Computed values for crystals that contain hafnium: volume per atom and minimum direct gap

I calculated the volume per atom and minimum direct gap of 12 crystals that contain hafnium with r2SCAN, using VASP, and put the results in the table below.

| crystal | structure | volume per atom (Å³) | minimum direct gap (eV) |
|---|---|---|---|
| HfSiO4 | I4_1/a | 9.6 | 5.625 |
| Hf3GeO8 | P-4m2 | 10.7 | 1.698 |
| Zr3HfO8 | P-4m2 | 11.2 | 4.687 |
| ZrHfTiSiO8 | P2 | 11.9 | 3.090 |
| ZrHf2TiO8 | C2/m | 12.0 | 2.948 |
| Y4HfTi3O14 | R-3m | 12.0 | 3.466 |
| HfTiPb2O6 | Imm2 | 13.3 | 3.154 |
| KHf2BiO6 | I-42m | 13.4 | 2.862 |
| KLaZrHfO6 | I-4 | 13.7 | 4.385 |
| KHf2AsO6 | Amm2 | 13.7 | 4.175 |
| HfCu2HgSeS3 | Cm | 21.9 | 0.839 |
| Hf3GeO8 | P312 | 26.6 | 5.163 |

In this set, the minimum direct gap and the volume per atom don't seem to be connected in any obvious way. Hf3GeO8 (P312) has the largest volume per atom in the table at 26.6 Å³, and HfSiO4 has the smallest volume per atom at 9.6 Å³.